# Table of gap between filled and empty levels and defect formation energy for point defects in crystals that contain oxygen

Listed below are the gap between filled and empty levels and defect formation energy of 13 point defects in crystals that contain oxygen, each computed at the PBE level with ABINIT 10.8.3.

| crystal | crystal structure | defect | gap between filled and empty levels (eV) | defect formation energy (eV) |
|---|---|---|---|---|
| ZrHf3O8 | Amm2 | Zr-on-Hf antisite (site 2 of 2), cell of 24 atoms | 4.4 | 0.18 |
| Si3Ge2O10 | Imm2 | Ge-on-Si antisite (site 1 of 2), cell of 30 atoms | 4.2 | 3.47 |
| CsLiSO4 | P6_3 | O interstitial, cell of 29 atoms | 3.8 | 2.00 |
| Li2TaNbO6 | R3 | Ta-on-Nb antisite, cell of 40 atoms | 3.6 | -0.64 |
| SiGeN2O | Cm | O vacancy (next to 2 Si), cell of 29 atoms | 3.4 | 5.54 |
| Al2GaInO6 | R3 | Ga-on-In antisite, cell of 40 atoms | 2.9 | -0.79 |
| ZrTi2Pb3O9 | Pmm2 | Pb vacancy (site 2 of 2), cell of 29 atoms | 1.0 | 3.75 |
| MgZnO2 | P3m1 | Mg interstitial, cell of 33 atoms | 0.7 | 1.84 |
| ZrHfO4 | Pc | Hf interstitial, cell of 25 atoms | 0.3 | 5.11 |
| AlInO3 | R3c | F interstitial, cell of 41 atoms | 0.0 | 2.13 |
| MgZn3Cd2O6 | P3m1 | Zn interstitial, cell of 37 atoms | 0.0 | 1.70 |
| NaLiNb2O6 | R3 | Li interstitial, cell of 41 atoms | 0.0 | -0.51 |
| NbAlPb2O6 | P4/mmm | O vacancy (next to 1 Al and 1 Nb), cell of 29 atoms | 0.0 | 4.93 |

The highest defect formation energy in the set belonged to the O vacancy in SiGeN2O, at 5.54 eV, while the Ga-on-In antisite in Al2GaInO6 had the lowest defect formation energy, at -0.79 eV. In this set of crystals, the gap between filled and empty levels varied without any apparent dependence on the defect formation energy. The mean defect formation energy was 0.28 eV among the 3 crystals that contain lithium and 2.79 eV among those that did not. Defect energies were calculated for neutral defects, with atoms exchanged with the pure elements.